Below, maximum atomic spin moment and substitution energy for 15 molybdenum-doped crystals. All of it was calculated in the unnamed plane-wave code at the r2SCAN level.

| crystal | crystal structure | defect | max. spin moment of an atom (μB) | substitution energy (eV) |
|---|---|---|---|---|
| MnNi3 | Cu3Au type | Mo-doped, cell of 32 atoms | 3.7 | 0.818 |
| MgTe | wurtzite | Mo-doped, cell of 48 atoms | 3.1 | 4.268 |
| MgSe | zinc blende | Mo-doped, cell of 54 atoms | 2.9 | 4.740 |
| CrRh3 | Cu3Au type | Mo-doped, cell of 32 atoms | 2.9 | -0.421 |
| CrIr3 | Cu3Au type | Mo-doped, cell of 32 atoms | 2.5 | -0.345 |
| Sn | diamond | Mo-doped, cell of 32 atoms | 1.9 | 3.054 |
| Bi2SeO2 | I4/mmm | Mo-doped, cell of 25 atoms | 1.7 | 0.627 |
| TiPt3 | Cu3Au type | Mo-doped, cell of 32 atoms | 1.7 | 3.251 |
| In2O3 | R-3c | Mo-doped, cell of 40 atoms | 1.7 | 0.676 |
| InCuSe2 | I-42d | Mo-doped, cell of 32 atoms | 0.8 | 2.333 |
| Nb2Cu3O8 | P-1 | Mo-doped, cell of 26 atoms | 0.7 | 2.379 |
| GaP | zinc blende | Mo-doped, cell of 32 atoms | 0.7 | 2.420 |
| Mg3Nb6O11 | P-3m1 | Mo-doped, cell of 40 atoms | 0.6 | 1.480 |
| Ba4Ta2O9 | P6_3/m | Mo-doped, cell of 30 atoms | 0.4 | 3.979 |
| V2O5 | C2/c | Mo-doped, cell of 42 atoms | 0.4 | 0.977 |

Sorting by maximum atomic spin moment does not put the substitution energy in any recognisable order. These are neutral defects. The energies assume that atoms are exchanged with the pure elements.